## Calculated maximum zone-centre phonon frequency without LO shift, density and minimum optical phonon frequency for crystals that contain silicon

The 8 crystals that contain silicon in this table are compared by maximum zone-centre phonon frequency without LO shift, density and minimum optical phonon frequency. The calculations used PET-OMAD-S and were run in UPET 0.3.1.

```
crystal      structure  max. phonon at Γ, no LO shift (cm⁻¹)  density (g/cm³)  min. optical phonon at Γ (cm⁻¹)
TiW2Si3Ge3          Cm                                   368             9.26                           116.89
TaNbSi            Fmmm                                   381            10.50                            89.99
ZrTi2Ta2Si5        R3m                                   401             6.84                            81.44
ZrNbSi2         Pmc2_1                                   419             6.18                           142.82
Ti2TaNbSi8        Amm2                                   455             5.78                           123.45
SiGe2PbO8         Cmm2                                   806             6.97                            96.08
TiSiC            I-4m2                                   839             4.25                            25.63
Si3Ge2SnN8          Pm                                   950             4.57                            98.21
```

The maximum zone-centre phonon frequency without LO shift ranges from 368 cm⁻¹ for TiW2Si3Ge3 to 950 cm⁻¹ for Si3Ge2SnN8. As a rule, a higher maximum zone-centre phonon frequency without LO shift goes with a lower density, though not in every case.

SiGe2PbO8 and ZrNbSi2 run against this tendency. Although the maximum zone-centre phonon frequency without LO shift of SiGe2PbO8 is higher, 806 cm⁻¹ as against 419 cm⁻¹, its density (6.97 g/cm³) is higher than that of ZrNbSi2 (6.18 g/cm³). The 3 crystals that contain tantalum have a mean maximum zone-centre phonon frequency without LO shift of 412 cm⁻¹. For the others the mean is 676 cm⁻¹.